The table collects the calculated defect formation energy and maximum shift of a host atom of 8 oxygen interstitials in crystals that contain silicon, obtained with MACE-MPA-0 as implemented in MACE.

```
crystal,crystal structure,defect,defect formation energy (eV),max. shift of a host atom (Å)
MgSi2,R-3m,"O interstitial, cell of 49 atoms",-4.414,0.3
Rh3Si2,P-3m1,"O interstitial, cell of 31 atoms",1.303,0.4
SiSn3O8,Cmmm,"O interstitial, cell of 25 atoms",2.245,0.9
SiGe2Sn,P-4m2,"O interstitial, cell of 33 atoms",-2.373,0.6
Ca3LaSi8,P-4m2,"O interstitial, cell of 25 atoms",-3.688,0.3
TiSiC2,P3m1,"O interstitial, cell of 37 atoms",-1.467,0.5
Si,I4_1/amd,"O interstitial, +1% biaxial strain in the (001) plane, cell of 33 atoms",-2.451,0.4
TaInSi2O8,I-4m2,"O interstitial, cell of 37 atoms",2.426,0.5
```

A broad positive relation between defect formation energy and maximum shift of a host atom is seen: the crystals with a higher defect formation energy mostly show a larger maximum shift of a host atom. The tendency does not hold for the O interstitial in Rh3Si2 and the O interstitial in SiGe2Sn. With a defect formation energy of 1.303 eV, the O interstitial in Rh3Si2 exceeds the O interstitial in SiGe2Sn (-2.373 eV), but its maximum shift of a host atom, 0.4 Å, is smaller than that of the O interstitial in SiGe2Sn, 0.6 Å.

The energies reported are those of neutral defects, for which atoms are exchanged with the pure elements.